# Crystals of space group P3m1 that contain selenium: formation energy, density and lattice parameter a

For 8 crystals of space group P3m1 that contain selenium, the formation energy, density and lattice parameter a were calculated with SevenNet-l3i5, using SevenNet 0.13.0. The results are collected in the table that follows. Unlike the other columns, the mean atomic mass was not calculated but derived from each formula.

```
crystal       mean atomic mass (u)  formation energy (eV/atom)  density (g/cm³)  a (Å)
Zn2Hg2TeSe2S                106.19                       -0.37              6.4  4.263
ZnHgTeSe                    118.14                       -0.36              6.5  4.391
MgZn2CdSe4                   72.92                       -0.80              4.6  4.188
Cu3Se2S                      63.44                       -0.15              5.6  3.897
ZnCd2SeS2                    72.22                       -0.65              4.7  4.133
LiSbTeSe                     83.82                       -0.53              5.3  4.170
MgZnHgSe3                    87.86                       -0.52              6.7  3.938
CdHgTeSe                    129.89                       -0.34              6.4  4.568
```

The spread in lattice parameter a is bounded by Cu3Se2S, at 3.897 Å, and CdHgTeSe, at 4.568 Å. As a rule, though not without exceptions, the lattice parameter a rises with the mean atomic mass. The trend fails for MgZnHgSe3 against MgZn2CdSe4: MgZnHgSe3 leads in mean atomic mass (87.86 u against 72.92 u), but its lattice parameter a is smaller (3.938 Å against 4.188 Å). For the 4 members of the table that contain tellurium, the mean lattice parameter a comes to 4.348 Å. The other crystals reach a mean of 4.039 Å.